Calculated values of density of states near the Fermi level and Fermi velocity across crystals that contain platinum

Below we give the density of states near the Fermi level and Fermi velocity for 13 crystals that contain platinum, as calculated with PBE in SIESTA. A preceding relaxation with PBEsol provides the crystal structures used here.

```
crystal   structure  DOS within 0.2 eV of the Fermi level (states/eV per atom)  mean Fermi velocity (×10⁵ m/s)
Ni2Pt        I4/mmm                                                       1.56                             2.9
FeCo2Pt        Pmmm                                                       0.94                             3.0
FeNiPt2       P-6m2                                                       1.06                             3.1
CoPt2Rh        C2/m                                                       1.36                             3.1
FeNiPt2        Pmmm                                                       1.01                             3.2
TiPt           Pmma                                                       0.97                             3.4
NiPtRu2          Cm                                                       1.14                             3.5
NbCuPtRu       P4mm                                                       0.32                             3.5
NbPtIrRu       P4mm                                                       0.73                             4.0
MnFePdPt       P4mm                                                       0.63                             4.4
NbPt2          Immm                                                       0.54                             6.3
Cu2Pt          Immm                                                       0.40                             6.7
AlPt      CsCl type                                                       0.33                             9.5
```

With 1.56 states/eV per atom, Ni2Pt reaches the highest density of states near the Fermi level of the set. NbCuPtRu marks the other end with 0.32 states/eV per atom. The Fermi velocity and the density of states near the Fermi level run in opposite directions: where the Fermi velocity is higher, the density of states near the Fermi level is usually lower. One exception is NiPtRu2: its Fermi velocity is higher than that of FeCo2Pt (3.5 ×10⁵ m/s against 3.0 ×10⁵ m/s), yet its density of states near the Fermi level is higher (1.14 states/eV per atom against 0.94 states/eV per atom). NbPt2 and NbCuPtRu form another exception. NbPt2 has the higher Fermi velocity (6.3 ×10⁵ m/s versus 3.5 ×10⁵ m/s), yet its density of states near the Fermi level is higher (0.54 states/eV per atom versus 0.32 states/eV per atom). For the 4 entries that contain nickel, the average density of states near the Fermi level comes to 1.19 states/eV per atom, while the remaining entries average 0.69 states/eV per atom. Calculations of this kind leave open whether each of these crystals can be synthesised. Some of them exist only as computed structures.